### Films that contain oxygen, with calculated mean nearest-neighbour distance and surface energy

Using LAMMPS 22 Jul 2025 and rigid-ion Morse, the mean nearest-neighbour distance and surface energy were calculated for 12 films that contain oxygen. The results are tabulated below.

```
crystal         crystal structure    film  mean nearest-neighbour distance (Å)  surface energy (J/m²)
GeO2(100)                    Pbcn   8.8 Å                               1.8018                   2.82
Mg4ZnO5(100)                 C2/m   4.3 Å                               1.9121                   3.00
MnO(110)                rock salt   6.3 Å                               2.1386                   1.72
ZrSiO4(100)                 I-4m2   5.6 Å                               1.7788                   1.71
ZrTiO4(100)                 I-4m2   7.8 Å                               1.9265                   1.76
MgZn2O3(11-20)               P3m1   4.8 Å                               1.9122                   1.29
Ba3Sc2O6(101)              I4/mmm   4.0 Å                               2.2306                   0.90
Sc2O3(100)                   C2/m  22.5 Å                               2.0714                   1.71
TiSnO4(110)                I4_1md   7.1 Å                               1.8987                   1.97
TiGeO4(100)                Pmn2_1   5.8 Å                               1.7481                   1.66
Li2O(311)            antifluorite  12.6 Å                               1.9535                   1.45
ZrO2(100)                  P2_1/c  15.2 Å                               2.0990                   2.68
```

The mean nearest-neighbour distances and surface energies listed here do not follow each other in any evident way. Among the crystals listed, Ba3Sc2O6(101) has the largest mean nearest-neighbour distance, at 2.2306 Å, while TiGeO4(100) has the smallest, at 1.7481 Å. Although their mean nearest-neighbour distances are almost equal, at 1.9121 Å and 1.9265 Å, Mg4ZnO5(100) and ZrTiO4(100) differ markedly in surface energy: 3.00 J/m² against 1.76 J/m².